### Worked example: elastic constant C12, volume per atom and net spin moment per atom of crystals of three elements

Using GPAW 26.7.0 with PBEsol, elastic constant C12, volume per atom and net spin moment per atom were computed for 9 crystals of three elements, and these values make up the table below.

<table>
<tr><th>crystal</th><th>C12 (GPa)</th><th>volume per atom (Å³)</th><th>net moment per atom (μB)</th></tr>
<tr><td>MnCo2Si (Heusler)</td><td>195</td><td>10.8</td><td>1.25</td></tr>
<tr><td>InFe3C (Pm-3m)</td><td>126</td><td>11.2</td><td>0.66</td></tr>
<tr><td>MnGaCo2 (Heusler)</td><td>194</td><td>11.3</td><td>1.02</td></tr>
<tr><td>Fe2CoRh (P4/mmm)</td><td>176</td><td>12.1</td><td>2.14</td></tr>
<tr><td>ZrGaCo2 (Heusler)</td><td>147</td><td>13.4</td><td>0.25</td></tr>
<tr><td>Al2CoAg (P4/mmm)</td><td>83</td><td>13.7</td><td>0.13</td></tr>
<tr><td>MnInF3 (R3m)</td><td>56</td><td>15.2</td><td>1.00</td></tr>
<tr><td>LaCeO3 (P3m1)</td><td>129</td><td>15.5</td><td>0.20</td></tr>
<tr><td>CrAgS2 (P-3m1)</td><td>72</td><td>16.5</td><td>0.75</td></tr>
</table>

- Next, set volume per atom against elastic constant C12. On the whole, the crystals with a larger volume per atom are those with a lower elastic constant C12.
- Compare Fe2CoRh with InFe3C. With 12.1 Å³ against 11.2 Å³, Fe2CoRh has the larger volume per atom, and still its elastic constant C12 is higher: 176 GPa against 126 GPa.
- The elastic constant C12 ranges from 56 GPa for MnInF3 up to 195 GPa for MnCo2Si.